Using GPAW 26.7.0 with local orbitals with PBE+D3(BJ), we calculated the ionisation energy and electron affinity for 11 sheets that contain selenium. The table shows what came out.

```
crystal,form,ionisation energy (eV),electron affinity (eV)
SnSeS,2 layers,5.9,5.08
SnSe2,3 layers,5.7,5.05
Bi4TeSe5,2 layers,5.3,4.75
Bi2TeSe2,2 layers,5.3,4.53
InSe,3 layers,5.3,4.47
BiSbTeSe2,single layer,5.4,4.44
In2SeS,2 layers,5.6,4.34
BiSbTe2Se,2 layers,4.7,4.21
As2Se3,2 layers,4.9,4.13
AlGaIn2Se6,single layer,5.2,4.00
Sb2Se3,2 layers,4.8,3.99
```

On the whole, the ionisation energy goes up with the electron affinity: where the electron affinity is larger, the ionisation energy tends to be higher too. Not every pair fits. Bi4TeSe5 has an electron affinity of 4.75 eV and In2SeS one of 4.34 eV, so the electron affinity of Bi4TeSe5 is larger, but the ionisation energy of Bi4TeSe5 is lower: 5.3 eV, compared with 5.6 eV for In2SeS. Likewise, Bi2TeSe2 has a larger electron affinity than BiSbTeSe2 (4.53 eV and 4.44 eV, respectively), while its ionisation energy is lower (5.3 eV against 5.4 eV). The ionisation energy spans from 4.7 eV for BiSbTe2Se to 5.9 eV for SnSeS. Among the crystals that contain antimony, 3 in all, the mean ionisation energy is 5.0 eV, while the remaining crystals average 5.4 eV.